For 9 crystals of space group P3m1, the table shows elastic constant C33 and elastic constant C44. These are results of r2SCAN calculations run in VASP 6.6.1.

| crystal | C33 (GPa) | C44 (GPa) |
|---|---|---|
| B2PN | 681 | 177 |
| Si5Pb | 164 | 44 |
| AlIn2P3 | 146 | 34 |
| AlIn2As3 | 124 | 29 |
| Al2InBiAs2 | 110 | 22 |
| Al2InSb3 | 101 | 25 |
| AlIn2Sb3 | 93 | 22 |
| Al2InBi3 | 81 | 19 |
| Cd2HgSe3 | 80 | 13 |

Of the crystals listed, B2PN has the highest elastic constant C44 (177 GPa). The lowest belongs to Cd2HgSe3 (13 GPa). Crystals with a higher elastic constant C33 mostly have a higher elastic constant C44 as well. One exception: Al2InBiAs2 has a higher elastic constant C33 than Al2InSb3, 110 GPa against 101 GPa, but a lower elastic constant C44, 22 GPa against 25 GPa. In the series AlIn2P3 34 GPa, AlIn2As3 29 GPa, AlIn2Sb3 22 GPa, one element moves down a group and the elastic constant C44 falls at each step. Mean elastic constant C44: 25 GPa for the 6 crystals that contain indium, 78 GPa for the rest.